Computed formation energy and mean nearest-neighbour distance of crystals of two elements

We ran LDA calculations in GPAW on 7 crystals of two elements, and the table shows the resulting formation energy and mean nearest-neighbour distance. The mean atomic mass in the table was not calculated but simply worked out from each formula.

<table>
<tr><th>crystal</th><th>structure</th><th>formation energy (eV/atom)</th><th>mean atomic mass (u)</th><th>mean nearest-neighbour distance (Å)</th></tr>
<tr><td>PtBi2</td><td>P31m</td><td>-0.2330</td><td>204</td><td>2.7593</td></tr>
<tr><td>ScIn3</td><td>Cu3Au type</td><td>-0.4177</td><td>97</td><td>3.1019</td></tr>
<tr><td>TiPd3</td><td>Cu3Au type</td><td>-0.6930</td><td>92</td><td>2.7104</td></tr>
<tr><td>ZrAs</td><td>P6_3/mmc</td><td>-1.2616</td><td>83</td><td>2.6568</td></tr>
<tr><td>Ge11Sn</td><td>P3m1</td><td>0.0214</td><td>76</td><td>2.4496</td></tr>
<tr><td>Li2Cl3</td><td>R-3c</td><td>-1.4588</td><td>24</td><td>2.3707</td></tr>
<tr><td>GeC7</td><td>P-43m</td><td>0.7148</td><td>20</td><td>1.6338</td></tr>
</table>

In this table the formation energy and the mean nearest-neighbour distance show no clear relation to each other.